Crystals that contain barium: band gaps

I ran rSCAN calculations in VASP for 7 crystals that contain barium, and the table collects the resulting band gaps. Before these calculations, I had relaxed the crystal structures with LDA. The mean atomic mass in the table follows from the formula alone, not from any calculation.

| crystal | mean atomic mass (u) | band gap (eV) |
|---|---|---|
| BaSrZrSnO6 (F-43m) | 53.1 | 5.350 |
| BaZr2PbO6 (Pmm2) | 62.3 | 3.964 |
| Ba2ZrHfO6 (P4/mmm) | 64.0 | 3.956 |
| Ba2HfTiO6 (P4/mmm) | 59.7 | 2.822 |
| Ba2HfPbO6 (P4/mmm) | 75.6 | 2.373 |
| Ba2HfNbO6 (P4/mmm) | 64.2 | 0.000 |
| BaZrGe2 (Pmn2_1) | 93.5 | 0.000 |

As a rule of thumb, the band gap and the mean atomic mass pull in opposite directions here: where the band gap is larger, the mean atomic mass tends to be lower. BaZr2PbO6 and Ba2HfTiO6 break the pattern. With 3.964 eV, BaZr2PbO6 has the larger band gap (against 2.822 eV for Ba2HfTiO6), while its mean atomic mass of 62.3 u is higher than the 59.7 u of Ba2HfTiO6.